### Calculated maximum atomic spin moment, degree of spin polarisation near the Fermi level and Fermi velocity for crystals that contain chromium

For 9 crystals that contain chromium, we compute the maximum atomic spin moment, degree of spin polarisation near the Fermi level and Fermi velocity with LDA, using Quantum ESPRESSO, and collect the results in the table below. We first relax all structures with PBEsol and then carry out the calculations on them.

```
crystal  structure  max. spin moment of an atom (μB)  degree of spin polarisation (%)  mean Fermi velocity (×10⁵ m/s)
CrAs     NiAs type                               2.0                            18.11                           3.075
NbCrN2      P4/mmm                               2.0                             0.51                           5.861
CrN      rock salt                               1.3                            34.73                           2.963
CrBe2Co    Heusler                               1.7                            45.30                           3.138
CrFe3         R-3m                               2.0                            21.19                           3.025
CrC      rock salt                               0.5                            33.52                           2.880
CrB2        P6/mmm                               0.3                            41.66                           2.776
Cr2SbTe      P-6m2                               2.7                            25.68                           3.612
CrSb     NiAs type                               2.5                            20.14                           4.121
```

The maximum atomic spin moment ranges from 0.3 μB for CrB2 up to 2.7 μB for Cr2SbTe. The maximum atomic spin moment and the Fermi velocity mostly rise together: a larger maximum atomic spin moment usually comes with a higher Fermi velocity. Compared with CrBe2Co, CrFe3 goes against the trend. It has a larger maximum atomic spin moment, 2.0 μB instead of 1.7 μB, and still its Fermi velocity of 3.025 ×10⁵ m/s is lower than the 3.138 ×10⁵ m/s of CrBe2Co.